The table lists the maximum shift of a host atom, defect formation energy and outward shift of the neighbours of 17 point defects in crystals that contain germanium. All values were calculated with PET-OMat-S in UPET 0.3.1.

```
crystal      crystal structure                                                                                                 defect  max. shift of a host atom (Å)  defect formation energy (eV)  mean outward shift of neighbours (Å)
LaYGeO5                     Pc                                                             Ge vacancy (site 1 of 2), cell of 31 atoms                          0.948                         8.673                                  0.36
SiGe2Sn                    R3m                                                      Sn-on-Si antisite (site 2 of 2), cell of 32 atoms                          0.154                        −0.087                                  0.15
ZnGeN2                    P3m1                                                                    Zn-on-Ge antisite, cell of 36 atoms                          0.134                         0.561                                  0.13
Si3Ge3N8                  R-3m                                                      Ge-on-Si antisite (4-fold site), cell of 28 atoms                          0.083                         1.953                                  0.07
Si3GeSn2C4                 R3m                                                              C vacancy (site 2 of 4), cell of 29 atoms                          0.163                         0.996                                  0.06
GePbC2                   P-4m2                                                                           Pb vacancy, cell of 31 atoms                          0.185                         3.732                                  0.03
Mg4SiGe                   R-3m  Ge-on-Mg antisite (next to 3 Ge and 1 Si), +1.6% biaxial strain in the (0001) plane, cell of 24 atoms                          0.042                         1.193                                  0.03
Mo3Ge                    Pm-3n                                                                           Mo vacancy, cell of 31 atoms                          0.114                         1.872                                 −0.03
SiGe5                       Cm           Si-on-Ge antisite (site 3 of 5), +1.5% biaxial strain in the (11-20) plane, cell of 24 atoms                          0.048                        −0.004                                 −0.04
Ta3SiGe5                    C2                                                   Ta vacancy (next to 9 Ge and 1 Si), cell of 26 atoms                          0.193                         2.439                                 −0.04
SiGe2                     P3m1                                                      Si-on-Ge antisite (site 3 of 8), cell of 36 atoms                          0.048                         0.052                                 −0.05
Si5Ge4Sn3                 P3m1                                                      Si-on-Ge antisite (site 2 of 4), cell of 36 atoms                          0.052                         0.112                                 −0.05
GeSb2Te4                     –                                                      Sb vacancy (site 1 of 2), sheet, cell of 27 atoms                          0.549                         0.590                                 −0.07
HfGe2                     Cmcm                                                                           Hf vacancy, cell of 29 atoms                          0.153                         2.506                                 −0.08
Si5Ge4Sn3C4               P3m1                                                              C vacancy (site 1 of 4), cell of 47 atoms                          0.095                        −0.050                                 −0.09
Si2Ge3C                   P3m1                                                                            C vacancy, cell of 23 atoms                          1.355                        −1.504                                 −0.24
SiGe4Sn3                  P3m1                                                   Ge vacancy (next to 3 Ge and 1 Si), cell of 31 atoms                          0.352                         2.124                                 −0.29
```

For outward shift of the neighbours, the Ge vacancy in LaYGeO5 stands at the top with 0.36 Å. The Ge vacancy in SiGe4Sn3 stands at the bottom with −0.29 Å. Outward shift of the neighbours and defect formation energy vary without a clear pattern across the table. All defects are neutral. Their energies refer to atoms exchanged with the pure elements.